**The maximum atomic spin moments of crystals of two elements**

Calculations with rSCAN in VASP provide the maximum atomic spin moments of 17 crystals of two elements, which are set out in the table below. The calculations start from crystal structures that had already been relaxed with PBE. The mean atomic mass requires no calculation, since it is fixed by the chemical formula alone.

```
crystal   structure  mean atomic mass (u)  max. spin moment of an atom (μB)
Tb3Al    Cu3Au type                   126                              6.09
MnPd3    Cu3Au type                    94                              4.16
MnNi3    Cu3Au type                    58                              3.63
MnZn3    Cu3Au type                    63                              3.57
FePd3    Cu3Au type                    94                              3.51
FeNi      CsCl type                    57                              3.12
MnO2         P4_2nm                    29                              2.73
In2Fe          Fmmm                    95                              2.62
MnW            Cmmm                   119                              2.58
FeSn2        I4/mcm                    98                              2.44
CoAg3         P-6m2                    96                              2.07
Co3Rh    Cu3Au type                    70                              2.06
Co3Rh          Cmmm                    70                              2.01
Co5Cu            Cm                    60                              1.87
CoTc           C2/m                    78                              1.14
VO2          P4_2nm                    28                              0.99
ZrCu      CsCl type                    77                              0.00
```

No clear relation between the maximum atomic spin moment and the mean atomic mass emerges from these results.